## Results for carbon-doped crystals that contain nitrogen: substitution energy, change in volume per atom and distance to the site's neighbours

Calculated values of substitution energy, change in volume per atom and distance to the site's neighbours follow for 13 carbon-doped crystals that contain nitrogen. Method: SevenNet-l3i5. Program: SevenNet 0.13.0.

| crystal | crystal structure | defect | substitution energy (eV) | change in volume (%) | mean distance to neighbours (Å) |
|---|---|---|---|---|---|
| Sc5InN6 | P-3m1 | C-doped, cell of 36 atoms | 3.015 | 0.646 | 2.2874 |
| Hf4InN3 | P6_3/mmc | C-doped, cell of 48 atoms | 1.152 | 0.340 | 2.2571 |
| YSc2N3 | I4/mmm | C-doped, cell of 30 atoms | 3.105 | 0.505 | 2.3449 |
| Zr3HfN4 | C2/m | C-doped, cell of 32 atoms | 1.330 | 0.510 | 2.2813 |
| AlIn5N6 | P3m1 | C-doped, cell of 36 atoms | 2.277 | 0.281 | 2.1342 |
| AlGa5P3N3 | P3m1 | C-doped, cell of 48 atoms | 1.014 | -0.279 | 2.0171 |
| ZrN | NiAs type | C-doped, cell of 36 atoms | 1.753 | 0.597 | 2.3139 |
| ZrHfN2 | P4/mmm | C-doped, +1% biaxial strain in the (001) plane, cell of 32 atoms | 1.415 | 0.214 | 2.2686 |
| Hf3N4 | I-43d | C-doped, cell of 28 atoms | 2.851 | 0.595 | 2.4227 |
| GaN | wurtzite | C-doped, cell of 36 atoms | 2.557 | 0.577 | 1.9496 |
| Zr3Sn3N8 | R-3m | C-doped, cell of 28 atoms | 2.312 | 0.154 | 2.1799 |
| BN | zinc blende | C-doped, cell of 54 atoms | 3.159 | 0.869 | 1.5705 |
| Ge3N4 | I-43d | C-doped, cell of 28 atoms | 2.030 | 0.475 | 1.8672 |

The change in volume per atom and the distance to the site's neighbours show no obvious connection here. C-doped Hf3N4 has the largest distance to the site's neighbours in the table, at 2.4227 Å, and C-doped BN the smallest, at 1.5705 Å. Taking the 4 crystals that contain hafnium, the distance to the site's neighbours averages 2.3074 Å, against 2.0739 Å for the remainder. The energies refer to neutral defects and to exchange of atoms with the pure elements.